Each row gives maximum gap near the Fermi level and distance to the site's neighbours for one of 10 point defects in crystals that contain tellurium. The values come from PBE calculations in the unnamed code.

| crystal | crystal structure | defect | max. gap near the Fermi level (eV) | mean distance to neighbours (Å) |
|---|---|---|---|---|
| Mg3TeS2 | P3m1 | Al-doped, cell of 24 atoms | 1.457 | 2.57 |
| WTeSe | – | As-doped, sheet, cell of 36 atoms | 1.299 | 2.58 |
| Li2ZrTeO6 | R3 | Cu-doped, cell of 40 atoms | 0.855 | 1.98 |
| Ba2YInTe5 | Cmc2_1 | Se-doped, cell of 36 atoms | 0.774 | 2.86 |
| Zn3CdTe2SeS | Cm | Cl-doped, cell of 32 atoms | 0.749 | 2.89 |
| Sb2Te3 | – | 3.7% P, sheet | 0.688 | 2.64 |
| SnPbTeS | R3m | Al-doped, cell of 28 atoms | 0.658 | 2.40 |
| MgCd4Te4S | Cm | Bi-doped, cell of 50 atoms | 0.529 | 2.87 |
| HgTe | P3_221 | I-doped, cell of 24 atoms | 0.377 | 3.01 |
| Pb4TeSeS2 | R3m | As-doped, cell of 32 atoms | 0.293 | 3.02 |

The maximum gap near the Fermi level ranges from 0.293 eV for As-doped Pb4TeSeS2 to 1.457 eV for Al-doped Mg3TeS2. Where the distance to the site's neighbours is larger, the maximum gap near the Fermi level is mostly smaller. An exception: Se-doped Ba2YInTe5 has a larger distance to the site's neighbours than Al-doped SnPbTeS (2.86 Å against 2.40 Å), yet its maximum gap near the Fermi level of 0.774 eV is larger than the 0.658 eV of Al-doped SnPbTeS. Al-doped Mg3TeS2 is another exception. It has the larger distance to the site's neighbours (2.57 Å against 1.98 Å for Cu-doped Li2ZrTeO6), but its maximum gap near the Fermi level is larger: 1.457 eV against 0.855 eV.